## Calculated change in volume per atom and distance to the site's neighbours of point defects in crystals that contain aluminium

Listed are 8 point defects in crystals that contain aluminium together with their change in volume per atom and distance to the site's neighbours. The numbers come from calculations with SevenNet-l3i5, run in SevenNet.

| crystal | crystal structure | defect | change in volume (%) | mean distance to neighbours (Å) |
|---|---|---|---|---|
| ScAlInN3 | P3m1 | Zn-doped, cell of 36 atoms | −1.7 | 2.0258 |
| Al2GaN3 | P3m1 | Cd-doped, cell of 48 atoms | 2.2 | 2.1714 |
| Sc2AlN3 | P2/m | 8.33% C | 0.9 | 2.1976 |
| AlP | zinc blende | Si-doped, cell of 32 atoms | −0.6 | 2.2934 |
| AlCu2BS4 | I-4 | Zn-doped, cell of 32 atoms | 0.3 | 2.3241 |
| AlInSbP | Cm | Fe-doped, cell of 24 atoms | −1.5 | 2.4505 |
| AlRu | R-3m | Ga-doped, −1.5% biaxial strain in the (111) plane, cell of 32 atoms | 0.2 | 2.6040 |
| La3Al11 | Immm | 9.09% Zn | −0.6 | 2.9326 |

Knowing the distance to the site's neighbours of a crystal here tells you little about its change in volume per atom, because the two do not track each other in any clear way. The largest distance to the site's neighbours in the table belongs to La3Al11 with 9.09% Zn, at 2.9326 Å. At the other end, Zn-doped ScAlInN3 has the smallest distance to the site's neighbours, at 2.0258 Å. Among these crystals, 3 contain nitrogen. Their mean distance to the site's neighbours is 2.1316 Å, while the rest have a mean distance to the site's neighbours of 2.5209 Å.